Here are the calculated band gap and volume per atom for 10 crystals of space group Cc that contain arsenic, obtained with PBEsol in VASP.

```
crystal      band gap (eV)  volume per atom (Å³)
Al3AsP2               1.37                21.243
Al2GaAs3              1.34                22.852
Ga3AsP2               1.34                20.888
Al3Sb2As              1.11                27.020
GaIn2AsP2             0.59                24.310
AlGaInAs3             0.58                24.447
AlIn2As3              0.34                26.267
In3AsP2               0.25                26.293
GaIn2As3              0.00                26.270
In2CdSnAs3P           0.00                27.409
```

In2CdSnAs3P has the largest volume per atom in the table (27.409 Å³). The smallest volume per atom belongs to Ga3AsP2 (20.888 Å³). The volume per atom and the band gap mostly run opposite: where the volume per atom is larger, the band gap tends to be smaller. Compare Al3Sb2As with AlIn2As3: volume per atom 27.020 Å³ against 26.267 Å³, band gap 1.11 eV against 0.34 eV. The volume per atom of Al3Sb2As is larger, and still its band gap is larger. Along Al3AsP2 21.243 Å³, Ga3AsP2 20.888 Å³, In3AsP2 26.293 Å³, where only one element moves down a group, the volume per atom does not change in one direction. For the 6 crystals that contain indium, the volume per atom averages 25.833 Å³. The remaining crystals average 23.001 Å³.